Results for crystals of space group P-6m2: volume per atom and density

Below, the volume per atom and density are listed for 14 crystals of space group P-6m2. These values were obtained from calculations with TPSS in VASP.

```
crystal     volume per atom (Å³)  density (g/cm³)
NiMo5                      15.06            9.892
BaPtGe                     26.49            8.463
BaPtSn                     29.55            8.449
InAgSn2                    26.09            7.322
Sc2GaInSe6                 26.08            4.765
Mg2AsBr                    26.33            3.207
NiRh5                      13.33           11.899
TiTaCN                     10.80            9.794
TiNbAlC                    14.19            5.260
In7Sn                      26.51            7.222
In7Bi                      27.19            7.730
SiSn                       27.63            4.411
Al6SiGe                    16.26            3.353
AlGaIn2O6                  11.45            6.124
```

No clear tendency is found when the volume per atom is compared with the density in this set. For the density, the mean atomic mass (in u) is divided by the volume per atom (in Å³), and the quotient is multiplied by 1.6605 to obtain g/cm³. The mean density is 4.912 g/cm³ among the 3 crystals that contain aluminium and 7.559 g/cm³ among the others.